We calculated the Young's modulus, longitudinal speed of sound and volume per atom of 9 crystals that contain germanium. The calculations used SevenNet-0 and were run in SevenNet. The calculations give no answer on whether all these crystals can be made. Some of them are only hypothetical.

```
crystal          Young's modulus (GPa)  longitudinal speed of sound (km/s)  volume per atom (Å³)
Si2GeSnO8 (Pm)                     335                                 8.8                 9.535
Zn2SiGeN4 (Pc)                     236                                 7.5                11.135
Mg2SiGeO6 (Cm)                     161                                 7.2                10.857
Zn3In2GeO8 (Cm)                    128                                 5.9                12.284
Si5Ge3SnC3 (Cm)                     97                                 5.7                15.761
Si5Ge3 (P-43m)                      94                                 6.0                21.509
Re2SiGe (P2_1)                      88                                 4.3                14.462
GeSnSeS3 (Ima2)                     46                                 3.7                23.455
Ag4GeCS6 (Cm)                       10                                 2.0                24.132
```

In general, a higher Young's modulus goes with a smaller volume per atom. Zn2SiGeN4 and Mg2SiGeO6 break the tendency. With 236 GPa, Zn2SiGeN4 has a higher Young's modulus than Mg2SiGeO6, which has 161 GPa. Yet the volume per atom of Zn2SiGeN4, 11.135 Å³, is larger than that of Mg2SiGeO6, 10.857 Å³. The largest volume per atom belongs to Ag4GeCS6, at 24.132 Å³. The smallest belongs to Si2GeSnO8, at 9.535 Å³.